For 7 crystals that contain lanthanum, the mean nearest-neighbour distance and static permittivity were calculated with PBEsol using the unnamed code, and the results are collected in the table below.

```json
[
  {"crystal": "LaNbO4", "structure": "I4_1/a", "mean nearest-neighbour distance (Å)": 1.9690, "static relative permittivity": 18.2},
  {"crystal": "LaY3O6", "structure": "Cm", "mean nearest-neighbour distance (Å)": 2.2517, "static relative permittivity": 22.2},
  {"crystal": "LaH2F", "structure": "P6/mmm", "mean nearest-neighbour distance (Å)": 2.3495, "static relative permittivity": 14.0},
  {"crystal": "LaScO3", "structure": "P-6m2", "mean nearest-neighbour distance (Å)": 2.2071, "static relative permittivity": 16.9},
  {"crystal": "LaBr3", "structure": "P6_3/m", "mean nearest-neighbour distance (Å)": 3.0635, "static relative permittivity": 9.7},
  {"crystal": "LaYV2O8", "structure": "I-4", "mean nearest-neighbour distance (Å)": 1.8366, "static relative permittivity": 17.9},
  {"crystal": "LaClO", "structure": "P4/nmm", "mean nearest-neighbour distance (Å)": 2.6141, "static relative permittivity": 15.6}
]
```

Of the crystals listed, LaBr3 has the largest mean nearest-neighbour distance, at 3.0635 Å, and LaYV2O8 the smallest mean nearest-neighbour distance, at 1.8366 Å. Taken as a whole, the table suggests that a lower static permittivity usually accompanies a larger mean nearest-neighbour distance. An exception is LaY3O6 compared with LaYV2O8: although the mean nearest-neighbour distance of LaY3O6 is larger (2.2517 Å against 1.8366 Å), its static permittivity is higher (22.2 against 17.9).